Films that contain aluminium compared by electron affinity, minimum direct gap and ionisation energy

Using Quantum ESPRESSO with PBEsol, we calculated the electron affinity, minimum direct gap and ionisation energy of 14 films that contain aluminium. Here are the numbers. All calculations start from structures relaxed with PBE.

| crystal | crystal structure | film | electron affinity (eV) | minimum direct gap (eV) | ionisation energy (eV) |
|---|---|---|---|---|---|
| Al3GaO6(100) | – | 12 Å, Ga at the surface | 3.68 | 3.606 | 7.18 |
| Al3InO6(100) | – | 12 Å, In at the surface | 3.60 | 3.005 | 6.61 |
| YAlO3(11-20) | R-3c | 10.6 Å | 2.54 | 3.989 | 6.51 |
| KAlMo2O8(10-10) | P-3m1 | 9.7 Å | 5.76 | 0.739 | 6.36 |
| GaAlN2(11-20) | P3m1 | 9.5 Å | 3.67 | 2.211 | 5.88 |
| AlN(11-20) | wurtzite | 11.0 Å | 2.93 | 2.918 | 5.85 |
| Al5As2P3(100) | – | 8 Å, As at the surface | 4.33 | 1.302 | 5.61 |
| GaAlP2(11-20) | R3m | 7.8 Å | 4.32 | 1.656 | 5.60 |
| AlB2AsP2(11-20) | P3m1 | 7.0 Å | 4.70 | 0.794 | 5.41 |
| AlGaAsN(11-20) | P3m1 | 5.4 Å | 4.71 | 0.769 | 5.15 |
| AlBAs2(11-20) | – | 9 Å, As at the surface | 4.56 | 0.840 | 4.95 |
| Al5B5Sb2As8(11-20) | – | 9 Å, Sb at the surface | 4.40 | 0.766 | 4.78 |
| Al2CS(11-20) | R3m | 8.6 Å | 4.08 | 0.804 | 4.66 |
| RbAlO2(010) | Pna2_1 | 11.9 Å | 1.77 | 2.813 | 4.58 |

On the whole, the electron affinity goes down as the minimum direct gap goes up: where the minimum direct gap is larger, the electron affinity is mostly smaller. For Al3GaO6(100) against RbAlO2(010) it works the other way: the larger minimum direct gap belongs to Al3GaO6(100) (3.606 eV against 2.813 eV), but the electron affinity of Al3GaO6(100) is larger (3.68 eV against 1.77 eV).